For 9 films that contain rhodium we have calculated the mean nearest-neighbour distance and surface energy with CHGNet 0.3.0, using the chgnet package, and the results are collected in the following table.

<table>
<tr><th>crystal</th><th>crystal structure</th><th>film</th><th>mean nearest-neighbour distance (Å)</th><th>surface energy (J/m²)</th></tr>
<tr><td>RhGe(001)</td><td>Pnma</td><td>12.9 Å</td><td>2.491</td><td>0.79</td></tr>
<tr><td>RhPb(10-10)</td><td>P6/mmm</td><td>11.4 Å</td><td>2.736</td><td>0.76</td></tr>
<tr><td>MnRhP4(110)</td><td>P2/m</td><td>9.7 Å</td><td>2.249</td><td>0.43</td></tr>
<tr><td>NdRh2Si2(100)</td><td>I4/mmm</td><td>8.0 Å</td><td>2.540</td><td>0.96</td></tr>
<tr><td>MnRh2Ge(110)</td><td>Heusler</td><td>4.3 Å</td><td>2.515</td><td>0.83</td></tr>
<tr><td>PtRh(11-20)</td><td>R-3m</td><td>9.5 Å</td><td>2.665</td><td>1.54</td></tr>
<tr><td>CoRh(11-20)</td><td>R-3m</td><td>4.0 Å</td><td>2.459</td><td>1.90</td></tr>
<tr><td>Rh3Te4(001)</td><td>C2/m</td><td>11.8 Å</td><td>2.600</td><td>0.49</td></tr>
<tr><td>Hf2VRh(110)</td><td>P4/mmm</td><td>6.8 Å</td><td>2.768</td><td>1.25</td></tr>
</table>

Between the surface energy and the mean nearest-neighbour distance no clear relation can be seen in this table. The largest mean nearest-neighbour distance in the table belongs to Hf2VRh(110) (2.768 Å), the smallest to MnRhP4(110) (2.249 Å).